Calculations with HSEsol, performed in VASP, provide the band gaps of the 12 crystals of two elements shown below. The geometries come from an earlier relaxation with PBE. No calculation is involved in the mean atomic mass, which is obtained from the formula of each crystal.

```
crystal,structure,band gap (eV),mean atomic mass (u)
CuH,wurtzite,1.5,32
BN,wurtzite,6.4,12
SiGe,P-6m2,0.7,50
ZrO2,rutile,5.1,41
Zr8O13,R-3,1.2,45
Si3Ge7,R3m,0.9,59
SnC,zinc blende,1.5,65
NaS,P-62m,1.9,28
Na2O,Pnma,3.1,21
SnO2,P4_2/mnm,2.3,50
SnO2,Fd-3m,3.1,50
GaSb,zinc blende,0.4,96
```

A larger band gap tends to go with a lower mean atomic mass, although the relation is not strict. The tendency does not hold for SnO2 (Fd-3m) and CuH: SnO2 (Fd-3m) has the larger band gap of the two, 3.1 eV against 1.5 eV, but its mean atomic mass, 50 u, is higher than that of CuH, 32 u.